### Elemental crystals: Poisson's ratio, volume per atom and elastic constant C12

For 10 elemental crystals, the table gives the Poisson's ratio, volume per atom and elastic constant C12. The calculations used MACE-MPA-0 as implemented in MACE 0.3.16.

| crystal | structure | Poisson's ratio | volume per atom (Å³) | C12 (GPa) |
|---|---|---|---|---|
| C | diamond | 0.093 | 5.725 | 169.16 |
| Be | hcp | 0.188 | 7.759 | 90.20 |
| Fe | fcc | 0.073 | 10.295 | 38.24 |
| Al | fcc | 0.348 | 16.470 | 65.05 |
| Ge | Pm-3m | 0.310 | 19.930 | 19.48 |
| Mg | fcc | 0.315 | 22.907 | 29.07 |
| Sn | fcc | 0.430 | 27.475 | 49.22 |
| Sn | I4_1/amd | 0.378 | 28.435 | 42.58 |
| Pb | fcc | 0.388 | 31.264 | 36.86 |
| Te | Pm-3m | 0.389 | 32.618 | 25.84 |

There is a tendency for the Poisson's ratio to increase with the volume per atom. The tendency does not hold for Pb and Sn (fcc). Although the volume per atom of Pb is larger (31.264 Å³ against 27.475 Å³), its Poisson's ratio is lower (0.388 against 0.430). At 0.430, the Poisson's ratio of Sn (fcc) is the highest in the set. The Poisson's ratio of Fe is the lowest, at 0.073.